Calculations with the unnamed plane-wave code at the PBEsol level yielded the degree of spin polarisation near the Fermi level and density of states near the Fermi level reported below for 10 crystals that contain oxygen. The mean atomic mass is not a calculated result but follows directly from the chemical formula.

```
crystal              mean atomic mass (u)  degree of spin polarisation (%)  DOS within 0.2 eV of the Fermi level (states/eV per atom)
Gd2CuO4 (I4/mmm)                       63                                9                                                       0.11
Ba2ScRuO6 (Fm-3m)                      52                               43                                                       0.29
Ca2V2S3O3 (Fmm2)                       33                               72                                                       0.40
Ba2CeRuO6 (Fm-3m)                      61                               92                                                       0.40
ZrFe2PbO6 (R32)                        51                               75                                                       0.46
CdCoO2 (P4/nmm)                        51                               95                                                       0.75
CeCu2BiSe2O2 (P4mm)                    83                               94                                                       1.17
Ce2CuO4 (I4/mmm)                       58                               81                                                       1.34
Nd2CuO4 (I4/mmm)                       59                               95                                                       1.69
Nd2NiO4 (I4/mmm)                       59                               91                                                       1.88
```

Across the table, the density of states near the Fermi level generally follows the degree of spin polarisation near the Fermi level: where the degree of spin polarisation near the Fermi level is higher, the density of states near the Fermi level is usually higher too. This trend does not hold for every pair, however. Of CdCoO2 and Nd2NiO4, CdCoO2 has the higher degree of spin polarisation near the Fermi level (95 % against 91 %), yet its density of states near the Fermi level (0.75 states/eV per atom) is lower than that of Nd2NiO4 (1.88 states/eV per atom). Although Ba2CeRuO6 and Nd2NiO4 have nearly the same degree of spin polarisation near the Fermi level (92 % and 91 %), their densities of states near the Fermi level differ clearly, at 0.40 states/eV per atom and 1.88 states/eV per atom.